This brief covers 12 films that contain tin. For each, it gives minimum direct gap, electron affinity and ionisation energy. The values come from LDA calculations run in PySCF 2.15.1. Structure relaxation used a different method: PBE.

| crystal | crystal structure | film | minimum direct gap (eV) | electron affinity (eV) | ionisation energy (eV) |
|---|---|---|---|---|---|
| GeSnO4(100) | Cmmm | 6.5 Å | 0.855 | 7.70 | 8.558 |
| SnO2(100) | rutile | 12.1 Å | 1.069 | 7.44 | 8.510 |
| Cs2SnCl6(100) | Fm-3m | 3.8 Å | 2.777 | 4.39 | 7.154 |
| SnSeS(110) | Imma | 13.5 Å | 0.337 | 5.65 | 5.985 |
| Sn2SeS(100) | Pmn2_1 | 8.2 Å | 0.935 | 4.52 | 5.364 |
| CdSnTe2(11-20) | R-3m | 4.4 Å | 1.274 | 4.40 | 5.167 |
| Ge2SnTe3(010) | Cm | 8.6 Å | 0.814 | 4.37 | 5.041 |
| Ge2SnTe2S(010) | Cm | 8.4 Å | 0.949 | 4.19 | 4.981 |
| GeSn4Te4Se(11-20) | R3m | 6.6 Å | 0.617 | 4.45 | 4.944 |
| SnPbSeS(11-20) | R3m | 8.5 Å | 1.086 | 3.94 | 4.874 |
| SnPb2Se2S(11-20) | P3m1 | 8.6 Å | 1.083 | 3.97 | 4.854 |
| SnC(11-20) | P3m1 | 3.6 Å | 0.356 | 4.09 | 4.448 |

The ionisation energy and the electron affinity tend to rise together. Crystals with a higher ionisation energy mostly have a larger electron affinity. The trend fails for Cs2SnCl6(100) and Sn2SeS(100). By ionisation energy, Cs2SnCl6(100) is ahead: 7.154 eV against 5.364 eV. By electron affinity, the result is smaller for Cs2SnCl6(100): 4.39 eV against 4.52 eV.

The tendency also breaks for Ge2SnTe3(010) and GeSn4Te4Se(11-20). Ge2SnTe3(010) leads in ionisation energy with 5.041 eV to 4.944 eV. Its electron affinity of 4.37 eV is nonetheless smaller than the 4.45 eV found for GeSn4Te4Se(11-20). GeSnO4(100) has the largest electron affinity in the table: 7.70 eV. SnPbSeS(11-20) has the smallest: 3.94 eV.